### Films with (0001) faces: mean nearest-neighbour distance, work function and surface energy

This table gives mean nearest-neighbour distance, work function and surface energy for 9 films with (0001) faces. None of these values are measured. They come from LDA calculations carried out in VASP 6.6.1.

```
crystal,crystal structure,film,mean nearest-neighbour distance (Å),work function (eV),surface energy (J/m²)
Te(0001),P3_121,15.9 Å,2.8433,4.6,0.56
Ge(0001),hcp,12.5 Å,2.8905,4.4,0.66
La3Sc(0001),P6_3/mmc,8.5 Å,3.3552,3.4,1.01
MoSi2(0001),P6_222,8.8 Å,2.4746,4.5,2.37
Ti(0001),hcp,20.4 Å,2.7476,4.7,2.23
Hf(0001),P6/mmm,7.1 Å,2.8298,3.5,1.99
TaSi(0001),P6_3/mmc,4.9 Å,2.4989,5.0,1.68
Ni(0001),hcp,12.1 Å,2.4095,5.5,2.41
In3Ni2(0001),P-3m1,10.5 Å,2.5915,4.4,1.30
```

Crystals with a larger mean nearest-neighbour distance mostly have a smaller work function, though this is a tendency and not a strict rule. The trend does not hold for Te(0001) and In3Ni2(0001). The mean nearest-neighbour distance is 2.8433 Å for Te(0001) and 2.5915 Å for In3Ni2(0001), while the work function is 4.6 eV and 4.4 eV respectively, so the work function of Te(0001) is larger. The same kind of deviation appears when Ti(0001) is compared with MoSi2(0001). The mean nearest-neighbour distance is larger for Ti(0001) than for MoSi2(0001), at 2.7476 Å and 2.4746 Å respectively, whereas the work function is larger for Ti(0001) than for MoSi2(0001), at 4.7 eV against 4.5 eV. Looking at the work function column, the largest value is 5.5 eV for Ni(0001) and the smallest is 3.4 eV for La3Sc(0001). Although the mean nearest-neighbour distance of Te(0001) (2.8433 Å) is close to that of Hf(0001) (2.8298 Å), their work functions differ clearly, at 4.6 eV and 3.5 eV.